### Fluorine vacancies, calculated gap between filled and empty levels, defect formation energy and maximum atomic spin moment

The gap between filled and empty levels, defect formation energy and maximum atomic spin moment of 10 fluorine vacancies were calculated with PBE in GPAW and are listed below.

| crystal | crystal structure | defect | gap between filled and empty levels (eV) | defect formation energy (eV) | max. spin moment of an atom (μB) |
|---|---|---|---|---|---|
| CaF2 | fluorite | F vacancy, cell of 23 atoms | 0.606 | 0.7 | 0.03 |
| RhF3 | R-3c | F vacancy, cell of 31 atoms | 0.000 | 1.7 | 0.36 |
| AlF3 | R-3c | F vacancy, cell of 31 atoms | 1.222 | 2.0 | 0.10 |
| BeF2 | P3_121 | F vacancy, cell of 26 atoms | 1.701 | 2.1 | 0.07 |
| Rb2SnF6 | P-3 | F vacancy, cell of 26 atoms | 0.641 | 4.5 | 0.26 |
| PbClF | P4/nmm | F vacancy, cell of 23 atoms | 0.248 | 4.8 | 0.07 |
| KH3F4 | R-3c | F vacancy (next to 1 H), cell of 31 atoms | 4.519 | 5.8 | 0.26 |
| LuF3 | P-3c1 | F vacancy (next to 6 F and 3 Lu), cell of 23 atoms | 0.587 | 5.9 | 0.09 |
| RbMgF3 | cubic perovskite | F vacancy, cell of 34 atoms | 0.749 | 6.6 | 0.04 |
| MgF2 | P4_2/mnm | F vacancy, cell of 23 atoms | 0.522 | 6.7 | 0.04 |

Range of the defect formation energy: from 0.7 eV for the F vacancy in CaF2 to 6.7 eV for the F vacancy in MgF2. No clear link between maximum atomic spin moment and defect formation energy is visible here. Each defect is neutral, and any atom added or removed is exchanged with its pure element.